Below are density of states near the Fermi level and distance to the site's neighbours for 9 point defects in crystals that contain indium. Every value is a calculated result. The calculations used HSEsol and were run in the unnamed plane-wave code.

| crystal | crystal structure | defect | DOS within 0.4 eV of the Fermi level (states/eV per atom) | mean distance to neighbours (Å) |
|---|---|---|---|---|
| In3Au4Sn3 | P3m1 | Ag-doped, cell of 30 atoms | 0.312 | 2.83 |
| In2Pt | antifluorite | Al-doped, cell of 24 atoms | 0.320 | 2.84 |
| In | I4/mmm | 12.5% Gd | 0.414 | 3.28 |
| InNi | CsCl type | Zn-doped, cell of 32 atoms | 0.307 | 2.60 |
| ScInPdPt | F-43m | Cd-doped, cell of 32 atoms | 0.378 | 2.82 |
| InP | rock salt | N-doped, cell of 32 atoms | 0.297 | 2.57 |
| Ca2In8Ag | P4/mmm | Ge-doped, cell of 44 atoms | 0.358 | 3.24 |
| In2Ag | I4/mcm | Cu-doped, cell of 24 atoms | 0.320 | 2.83 |
| In8As5N3 | I-4m2 | Te-doped, cell of 32 atoms | 0.074 | 2.75 |

The distance to the site's neighbours is largest for In with 12.5% Gd (3.28 Å) and smallest for N-doped InP (2.57 Å). As a rule, the distance to the site's neighbours is larger in crystals whose density of states near the Fermi level is higher. Cd-doped ScInPdPt and Al-doped In2Pt are an example of an exception. Although the density of states near the Fermi level of Cd-doped ScInPdPt is higher, at 0.378 states/eV per atom against 0.320 states/eV per atom, its distance to the site's neighbours is smaller, at 2.82 Å against 2.84 Å.